The 13 crystals of space group Cmce in the table come with their minimum optical phonon frequency, mean nearest-neighbour distance and maximum zone-centre phonon frequency without LO shift. These are MACE-MPA-0 results from MACE 0.3.16.

| crystal | min. optical phonon at Γ (cm⁻¹) | mean nearest-neighbour distance (Å) | max. phonon at Γ, no LO shift (cm⁻¹) |
|---|---|---|---|
| LaSO | 105.62 | 2.2994 | 468 |
| MgHfO3 | 95.63 | 2.0794 | 672 |
| Ga | 61.50 | 2.5201 | 197 |
| LaSeO | 56.27 | 2.4105 | 435 |
| LaTeO | 52.08 | 2.5686 | 407 |
| PtGe2 | 37.25 | 2.5963 | 214 |
| RuGe2 | 26.65 | 2.5685 | 236 |
| LuBi2 | 17.80 | 3.1881 | 92 |
| LaSn2 | -33.38 | 3.1600 | 130 |
| Sr2Tl2CuO6 | -55.02 | 2.1199 | 577 |
| Ca2OsO4 | -111.45 | 2.0752 | 711 |
| Ca2RhO4 | -111.91 | 2.0936 | 602 |
| Ca2IrO4 | -121.80 | 2.0921 | 664 |

Of all entries, LuBi2 has the largest mean nearest-neighbour distance, 3.1881 Å. Ca2OsO4 has the smallest one, 2.0752 Å. A higher maximum zone-centre phonon frequency without LO shift mostly goes with a smaller mean nearest-neighbour distance here.

An example against the trend: LaTeO has a maximum zone-centre phonon frequency without LO shift of 407 cm⁻¹, Ga one of 197 cm⁻¹. The mean nearest-neighbour distance of LaTeO is 2.5686 Å, which is larger than 2.5201 Å for Ga. Along LaSO 2.2994 Å, LaSeO 2.4105 Å, LaTeO 2.5686 Å, every step down the group gives a higher value of mean nearest-neighbour distance. Negative values in the phonon table stand for imaginary frequencies. An imaginary frequency means the structure is not stable in this form.